The following entries cover 19 aluminium-doped crystals. Their distance to the site's neighbours and change in volume per atom are calculated values, obtained with SevenNet-0 in SevenNet.

```
crystal      crystal structure                                                                 defect  mean distance to neighbours (Å)  change in volume (%)
Si7C                      Amm2                                             Al-doped, cell of 32 atoms                           2.3468                   0.7
Si9Ge5                     R3m                                             Al-doped, cell of 42 atoms                           2.4560                   0.2
SiC5                      P3m1  Al-doped, +0.75% biaxial strain in the (0001) plane, cell of 54 atoms                           1.9815                   0.9
Si10GeSn                    Cm                                             Al-doped, cell of 36 atoms                           2.4708                   0.7
SiGe9                      R3m                                             Al-doped, cell of 40 atoms                           2.4898                   0.7
Si3N4                    Fd-3m                                             Al-doped, cell of 28 atoms                           1.8748                   1.3
MgO                  rock salt                                             Al-doped, cell of 54 atoms                           1.9956                   0.9
MgCdSeS                   P3m1                                             Al-doped, cell of 36 atoms                           2.4070                  −0.8
Si5Ge3                    P3m1                                             Al-doped, cell of 32 atoms                           2.4562                   0.4
Zn3Cd3Se2S4               P3m1                                             Al-doped, cell of 36 atoms                           2.3243                   0.5
Mg2SiO4                 spinel                                             Al-doped, cell of 28 atoms                           1.8061                   1.9
FeCo3Ni3Ge                P4mm                                             Al-doped, cell of 32 atoms                           2.5220                   0.2
Fe2Co3Ni3                P-4m2                                             Al-doped, cell of 32 atoms                           2.5358                   0.8
SiGe6Sn                    R3m                                             Al-doped, cell of 32 atoms                           2.5007                   0.2
BaSrSi4                   P2/m                                             Al-doped, cell of 24 atoms                           2.4660                   0.7
TlPbI3                    Cmcm                                             Al-doped, cell of 30 atoms                           2.8445                  −0.9
GeSnO4                 P-42_1m                                             Al-doped, cell of 24 atoms                           1.9549                  −2.9
MgZnSe2                    R3m                                             Al-doped, cell of 28 atoms                           2.4501                   0.0
LuOs3B2                 P6/mmm                                             Al-doped, cell of 36 atoms                           2.5631                   2.0
```

No consistent connection between the change in volume per atom and the distance to the site's neighbours can be seen among these crystals. Among the entries, 3 crystals contain oxygen. Their mean distance to the site's neighbours is 1.9189 Å, while that of the others is 2.4181 Å. No crystal in the table exceeds the distance to the site's neighbours of Al-doped TlPbI3, which is 2.8445 Å, and none falls below that of Al-doped Mg2SiO4, which is 1.8061 Å.